Table of longitudinal speed of sound, mean nearest-neighbour distance and lattice parameter b for crystals of space group Pm

Here is a table of 13 crystals of space group Pm with their longitudinal speed of sound, mean nearest-neighbour distance and lattice parameter b, all calculated with PET-MAD-S 1.6+D3(BJ) in UPET.

```
crystal,longitudinal speed of sound (km/s),mean nearest-neighbour distance (Å),b (Å)
La2BrCl5,3.82,2.950,4.40
Mg2Cd2TeSeS2,4.12,2.527,4.23
Bi2Sb2Te3Se3,2.76,2.933,4.21
Mg7CdTe2Se2S4,4.72,2.505,4.19
Ba5Sr3Zn4S12,4.50,2.588,4.14
Ga2In2SbAsP2,4.54,2.451,4.13
Mg3CdSe2S2,4.77,2.490,4.13
In4SeS3,3.40,2.539,4.00
Ga4AsP3,5.61,2.358,3.86
TaSbO5,6.56,1.918,3.82
Hf3SiGe2N8,5.36,1.863,3.22
YSc4AlN6,8.91,2.170,3.15
YScAl4N6,8.03,2.035,3.02
```

If you compare longitudinal speeds of sound and mean nearest-neighbour distances, the crystals with the higher longitudinal speeds of sound mostly have the smaller mean nearest-neighbour distances. An example that does not fit is YSc4AlN6 against Hf3SiGe2N8: 8.91 km/s against 5.36 km/s in longitudinal speed of sound, but 2.170 Å against 1.863 Å in mean nearest-neighbour distance, so the mean nearest-neighbour distance of YSc4AlN6 is larger. Looking at the longitudinal speed of sound, the range runs from 2.76 km/s for Bi2Sb2Te3Se3 up to 8.91 km/s for YSc4AlN6.